Listed below are the surface energy and mean nearest-neighbour distance of 12 films with (110) faces, as calculated in the chgnet package with CHGNet 0.3.0.

```
crystal         crystal structure    film  surface energy (J/m²)  mean nearest-neighbour distance (Å)
ScS(110)                rock salt   5.5 Å                    0.5                                2.552
ScAlGaN3(110)                I4mm   8.6 Å                    0.3                                2.034
FeRu(110)               CsCl type  10.5 Å                    1.1                                2.486
LaSO(110)                    Cmce  10.7 Å                    0.5                                2.225
AlP(110)              zinc blende   7.7 Å                    0.5                                2.349
Co2NiIr(110)                 Pmmm   8.4 Å                    1.4                                2.472
AlN(110)              zinc blende  15.5 Å                    1.6                                1.872
Pd(110)                       fcc   7.0 Å                    1.2                                2.706
Cs2GaAgF6(110)              Fm-3m   9.5 Å                    0.2                                2.189
V2ZnAl(110)                P4/mmm   9.1 Å                    1.2                                2.540
MnAlNi2(110)              Heusler   4.0 Å                    1.2                                2.419
Mn2CoNi(110)               P4/mmm   6.1 Å                    1.3                                2.432
```

The highest surface energy in the table belongs to AlN(110), at 1.6 J/m², while the lowest is that of Cs2GaAgF6(110), at 0.2 J/m². There is no evident relation in this table between the surface energy of a crystal and its mean nearest-neighbour distance. A mean surface energy of 1.3 J/m² is found for the 3 crystals that contain nickel, compared with 0.8 J/m² for the rest of the table.